Point defects in crystals that contain titanium compared by change in volume per atom and density of states near the Fermi level

Here are 9 point defects in crystals that contain titanium with their change in volume per atom and density of states near the Fermi level, all calculated with PBEsol in the unnamed code.

```
crystal     crystal structure                      defect  change in volume (%)  DOS within 0.4 eV of the Fermi level (states/eV per atom)
Ti2N                   rutile                    12.5% Hf                   3.3                                                       0.50
Ti3NiSi4                   Pm                      25% Ge                   1.8                                                       0.55
TiN                 rock salt                    6.25% Pd                   1.4                                                       0.47
TiCo2             cubic Laves  Cu-doped, cell of 24 atoms                   0.7                                                       1.38
Ti2AlC               P6_3/mmc  Nb-doped, cell of 32 atoms                   0.4                                                       0.39
ZrHf3Ti2N6               C2/m  Ru-doped, cell of 24 atoms                   0.1                                                       0.36
TiFe4Si3               P4/mmm   P-doped, cell of 32 atoms                  -0.2                                                       0.59
Ti                        hcp                    3.12% Ga                  -0.6                                                       1.24
ZrHfTiN3                 P3m1  Mo-doped, cell of 24 atoms                  -1.2                                                       0.37
```

The change in volume per atom ranges from -1.2 % for Mo-doped ZrHfTiN3 up to 3.3 % for Ti2N with 12.5% Hf. Sorting by change in volume per atom does not bring the density of states near the Fermi level into any clear order in this set.